The Debye temperature and shear modulus given here for 11 crystals of space group C2 were calculated, with MACE-MPA-0+D3(BJ) as the method and MACE 0.3.16 as the code. No calculation was needed for the mean atomic mass, which is given by the formula.

| crystal | elastic Debye temperature (K) | shear modulus (GPa) | mean atomic mass (u) |
|---|---|---|---|
| InAgTeS | 146 | 9.83 | 96 |
| K2BiSbO4 | 240 | 19.54 | 59 |
| Pb2CO6 | 263 | 25.84 | 58 |
| Zn2Sn2As3P | 262 | 27.44 | 78 |
| Na2Al2SeS3 | 243 | 10.63 | 34 |
| ScHf2AlO7 | 475 | 72.02 | 49 |
| HfSi2GeO8 | 293 | 19.43 | 36 |
| Si3SnO8 | 365 | 23.93 | 28 |
| Al3As2PO12 | 418 | 28.58 | 25 |
| Zr3Hf3Si2O16 | 352 | 38.22 | 47 |
| SiGe3Sn2N8 | 510 | 71.49 | 43 |

The Debye temperature and the shear modulus broadly follow each other in this table: where one is higher, the other is mostly higher. Against the tendency, the shear modulus of HfSi2GeO8 is lower than that of Zn2Sn2As3P (19.43 GPa against 27.44 GPa), even though HfSi2GeO8 has the higher Debye temperature (293 K against 262 K). The highest Debye temperature belongs to SiGe3Sn2N8, at 510 K. The lowest belongs to InAgTeS, at 146 K.